## Crystals of space group R3m: effective hole mass, minimum direct gap and formation energy

For 13 crystals of space group R3m, the effective hole mass, minimum direct gap and formation energy given here were computed at the r2SCAN+rVV10 level using VASP.

| crystal | hole mass (mₑ) | minimum direct gap (eV) | formation energy (eV/atom) |
|---|---|---|---|
| HgPbS2 | 0.83 | 1.3 | -0.3891 |
| W4TeS7 | 0.79 | 1.7 | -0.8487 |
| HgSnS2 | 0.78 | 1.2 | -0.2657 |
| MgPbS2 | 0.73 | 1.9 | -1.0246 |
| ScGaTeSe2 | 0.60 | 1.5 | -1.0783 |
| Al2SeS | 0.58 | 2.8 | -0.9287 |
| VBiC2 | 0.56 | 0.9 | 0.8419 |
| CdPbSeS | 0.54 | 1.7 | -0.6482 |
| Sc2TeSe2 | 0.48 | 1.4 | -1.7289 |
| Al2TeSe | 0.42 | 1.8 | -0.5936 |
| GeSb2Te2S2 | 0.37 | 1.0 | -0.1226 |
| GeBiSbSe4 | 0.33 | 0.4 | -0.2860 |
| BiSbSe3 | 0.24 | 0.4 | -0.3552 |

Crystals with a larger minimum direct gap tend to have a lower formation energy, although the trend is not without exceptions. The trend does not hold for Al2TeSe and Sc2TeSe2. Although the minimum direct gap of Al2TeSe is larger (1.8 eV compared with 1.4 eV), its formation energy of -0.5936 eV/atom is higher than the -1.7289 eV/atom of Sc2TeSe2. For the 3 entries that contain bismuth, the minimum direct gap averages 0.6 eV. The corresponding mean for the other entries is 1.6 eV.

These results do not indicate whether every crystal listed can be made. Some of them exist only on paper.